# Fermi velocity and density of states near the Fermi level of crystals that contain cobalt

The Fermi velocity and density of states near the Fermi level shown here were obtained from r2SCAN calculations in GPAW for 6 crystals that contain cobalt. The crystal structures used here had been relaxed beforehand with LDA. The mean atomic mass was not calculated in the runs. It was worked out from the chemical formula.

```
crystal    structure  mean atomic mass (u)  mean Fermi velocity (×10⁵ m/s)  DOS within 0.2 eV of the Fermi level (states/eV per atom)
Al3Co     Cu3Au type                 34.97                             5.9                                                       0.32
CoSi2       fluorite                 38.37                             7.9                                                       0.32
AlCo       CsCl type                 42.96                             3.4                                                       0.33
Co2NiCu           Cm                 60.03                             3.1                                                       0.81
ScCoTeSe        P3m1                 77.61                             2.9                                                       0.74
LuCoTeSe        P3m1                110.12                             3.3                                                       0.69
```

The highest Fermi velocity in the table was found for CoSi2, at 7.9 ×10⁵ m/s, while the lowest Fermi velocity was that of ScCoTeSe, at 2.9 ×10⁵ m/s. When the crystals were compared, those with a higher Fermi velocity mostly had a lower density of states near the Fermi level. Co2NiCu and ScCoTeSe went against this. With 3.1 ×10⁵ m/s, Co2NiCu had a higher Fermi velocity than ScCoTeSe, which had 2.9 ×10⁵ m/s. Even so, the density of states near the Fermi level of Co2NiCu, 0.81 states/eV per atom, was higher than that of ScCoTeSe, 0.74 states/eV per atom.